## Band gap and ionisation energy of films with (10-10) faces that contain tin

The band gap and ionisation energy listed here for 6 films with (10-10) faces that contain tin are calculated values. We obtained them with r2SCAN in the unnamed code.

```
crystal,crystal structure,film,band gap (eV),ionisation energy (eV)
Li2SnF6(10-10),P-31m,17.5 Å,6.359,9.328
ZnSnF6(10-10),R-3,7.6 Å,2.996,8.837
GeSn(10-10),P-3m1,"3.7 Å, H-capped",0.587,4.621
SiSn(10-10),wurtzite,"11.0 Å, H-capped",1.015,4.588
Mg2SnS3(10-10),P-3m1,9.8 Å,1.343,4.345
Ge3Sn(10-10),P-3m1,"14.4 Å, H-capped",0.370,4.314
```

The highest ionisation energy here is that of Li2SnF6(10-10), 9.328 eV, and the lowest is that of Ge3Sn(10-10), 4.314 eV. Across the table, a higher ionisation energy tends to go with a larger band gap. GeSn(10-10) and Mg2SnS3(10-10) are an example where the tendency fails: the ionisation energy of GeSn(10-10) is higher (4.621 eV against 4.345 eV), and still its band gap, 0.587 eV, is smaller than the 1.343 eV found for Mg2SnS3(10-10).